Maximum zone-centre phonon frequency without LO shift, basal-plane lattice thermal conductivity at 300 K and band gap for a set of crystals that contain aluminium

Below are the maximum zone-centre phonon frequency without LO shift, basal-plane lattice thermal conductivity at 300 K and band gap of 6 crystals that contain aluminium. All values were calculated with r2SCAN, using the unnamed plane-wave code.

```
crystal     structure  max. phonon at Γ, no LO shift (cm⁻¹)  basal-plane lattice thermal conductivity at 300 K (W/(m K))  band gap (eV)
Sc2AlIn2N5       R-3m                                   683                                                          8.6          1.838
Al3GaInP5         R3m                                   470                                                         45.8          1.459
Al6SbAs3P2       P3m1                                   449                                                         44.7          0.818
Al4GaAs5          I-4                                   358                                                         47.2          1.808
AlIn3As4         P3m1                                   353                                                         20.7          0.549
Al3GaInSb5        R3m                                   327                                                         22.5          0.472
```

Crystals with a larger band gap mostly have a higher maximum zone-centre phonon frequency without LO shift as well. Compare Al4GaAs5 with Al3GaInP5: the band gap is 1.808 eV and 1.459 eV, so Al4GaAs5 has the larger band gap. The maximum zone-centre phonon frequency without LO shift of Al4GaAs5 (358 cm⁻¹) is nevertheless lower than that of Al3GaInP5 (470 cm⁻¹). The band gap is almost equal for Sc2AlIn2N5 and Al4GaAs5, at 1.838 eV and 1.808 eV. Their maximum zone-centre phonon frequency without LO shift differs clearly: 683 cm⁻¹ against 358 cm⁻¹. The largest band gap belongs to Sc2AlIn2N5 (1.838 eV), the smallest band gap to Al3GaInSb5 (0.472 eV).